Each row of the table belongs to one of 13 crystals that contain carbon and shows its elastic constant C11, Young's modulus and mean nearest-neighbour distance, as UPET calculates them with PET-OMat-S.

```
crystal     structure  C11 (GPa)  Young's modulus (GPa)  mean nearest-neighbour distance (Å)
Hf8Al2C3N3       P3m1        345                 293.62                                 2.36
Ta2GaC            R3m        329                 270.13                                 2.34
GaMo2C            R3m        279                 238.03                                 2.28
Ta4Nb3C7          R3m        517                 429.68                                 2.23
Zr2VCN2         P-3m1        391                 353.38                                 2.23
Ta5AlC6         P-3m1        518                 416.43                                 2.22
HfMoC            P3m1        361                 218.13                                 2.18
ZrMnC           I-4m2        309                 174.70                                 2.09
ZrTiC2         P6_3mc        222                 118.50                                 2.05
Si5SnPbC5          P3        286                 247.14                                 2.00
Ta3SiC4         P-43m        251                 151.93                                 1.99
TaNb2Cr3C6        P-6        373                 273.26                                 1.98
TaSiC2            R3m        354                 230.16                                 1.97
```

The Young's modulus ranges from 118.50 GPa for ZrTiC2 to 429.68 GPa for Ta4Nb3C7. Crystals with a higher elastic constant C11 mostly have a higher Young's modulus as well. The tendency does not hold for HfMoC and Ta2GaC. Although HfMoC has a higher elastic constant C11 (361 GPa against 329 GPa), its Young's modulus is lower than that of Ta2GaC (218.13 GPa against 270.13 GPa).

The results do not tell us whether each of these crystals can be made. Some are known only on paper.